All longitudinal speed of sound and shear modulus values for the 13 crystals that contain nitrogen below were calculated in UPET at the PET-OMat-S level.

```
crystal      structure  longitudinal speed of sound (km/s)  shear modulus (GPa)
ScTiN2           P-3m1                                 9.7               163.76
Si2Ge3SnN8        Imm2                                 8.6               159.59
TiMoN2            R-3m                                 7.8                95.06
Zr5SiN8           R-3m                                 7.3                76.62
Zr2TaNbC2N2         Pc                                 7.1               147.50
V2CrWN2           P4mm                                 6.9               129.41
TaNbCN          P4/mmm                                 6.6               133.19
WMoN2             Pmm2                                 6.5               133.22
W3Mo2N5             Cm                                 6.4               132.98
Mn2Co2N           Cmmm                                 6.0                90.05
V3CdN            Pm-3m                                 5.9                50.85
V3In2N          P4_132                                 5.6                65.61
ZnCd2WN4            Pc                                 4.8                42.49
```

At one end of the range stands ScTiN2, whose longitudinal speed of sound of 9.7 km/s is the highest in the table, and at the other end ZnCd2WN4, with 4.8 km/s. The longitudinal speed of sound and the shear modulus tend to rise together: where the longitudinal speed of sound is higher, the shear modulus is mostly higher too. TiMoN2 and WMoN2 go against this: TiMoN2 has the higher longitudinal speed of sound of the two (7.8 km/s against 6.5 km/s), yet its shear modulus is lower (95.06 GPa against 133.22 GPa).